Each of the 14 point defects in crystals that contain niobium in the table was calculated with r2SCAN using the unnamed plane-wave code, and the columns give their change in volume per atom and density of states near the Fermi level.

```
crystal    crystal structure                      defect  change in volume (%)  DOS within 0.4 eV of the Fermi level (states/eV per atom)
TaNb2N3                P-6m2                     8.33% O                 0.135                                                       0.10
Sr2TiNbO6             P4/mmm  Pb-doped, cell of 40 atoms                 6.611                                                       0.17
NbSi3C4                 P3m1   N-doped, cell of 32 atoms                -0.663                                                       0.20
Hf3NbC4                 R-3m   P-doped, cell of 32 atoms                 2.640                                                       0.21
TiNbSi4                 F222  Zr-doped, cell of 36 atoms                 1.445                                                       0.25
TiNbAl6                 Cmmm                    2.78% Sn                 0.834                                                       0.29
NbAu2                 P6/mmm                    8.33% Pt                -0.671                                                       0.30
HfNbW2C3                 R3m  Mo-doped, cell of 28 atoms                -0.888                                                       0.31
TiNbGe4                 F222                    16.7% Ta                 0.198                                                       0.34
Ta3Nb2VC3               P3m1  Ti-doped, cell of 36 atoms                -0.356                                                       0.37
Ti6NbN7                 R-3m                     4.76% C                 0.336                                                       0.41
Nb3Ir                  Pm-3n                    12.5% Pt                 0.199                                                       0.73
Nb3Si                  Pm-3n  Sn-doped, cell of 32 atoms                 1.664                                                       1.01
Nb3Sn                  Pm-3n  Hf-doped, cell of 32 atoms                 0.612                                                       1.09
```

Of the crystals listed, Hf-doped Nb3Sn has the highest density of states near the Fermi level, 1.09 states/eV per atom, and TaNb2N3 with 8.33% O the lowest, 0.10 states/eV per atom. No clear trend links the density of states near the Fermi level to the change in volume per atom among the entries listed.